The following table collects the calculated density and mean nearest-neighbour distance of 14 crystals that contain iron. The calculations were carried out in MACE at the MACE-MPA-0 level. The mean atomic mass is determined by the formula alone and requires no calculation.

```
crystal	mean atomic mass (u)	density (g/cm³)	mean nearest-neighbour distance (Å)
Fe2CoPt (Amm2)	91.4	11.76	2.56
Zr6FeS2 (P-62m)	74.1	6.71	2.70
CrFeB8 (P2/m)	19.4	4.42	1.78
FeCoB2 (Pmc2_1)	34.1	7.32	1.96
FeCoB2 (Pmn2_1)	34.1	7.33	1.95
SrCaFeBiO6 (F-43m)	48.9	5.93	2.18
Li2FeP2S6 (P312)	29.5	2.56	2.21
Mn2CdFe4Pb (R-3m)	81.6	9.38	2.65
Fe5CoTe6 (P-3m1)	92.0	8.34	2.59
CrFeAs2 (Pmc2_1)	64.4	7.48	2.39
Fe2Co3Pt2 (I4/mmm)	96.9	12.55	2.57
ZnFe2S4 (spinel)	43.6	4.49	2.29
V2FeCoNi6Pd6 (I-42m)	75.5	9.60	2.61
Fe3Ni3Pt2 (P4mm)	91.7	11.95	2.58
```

The largest mean nearest-neighbour distance in the table belongs to Zr6FeS2, with 2.70 Å, and the smallest to CrFeB8, with 1.78 Å. Crystals with a higher mean atomic mass tend to have a larger mean nearest-neighbour distance as well. A counterexample is provided by Fe2Co3Pt2 and Zr6FeS2. The mean atomic mass is 96.9 u for Fe2Co3Pt2 and 74.1 u for Zr6FeS2, so that of Fe2Co3Pt2 is higher. The mean nearest-neighbour distance is 2.57 Å for Fe2Co3Pt2 and 2.70 Å for Zr6FeS2, so that of Fe2Co3Pt2 is smaller.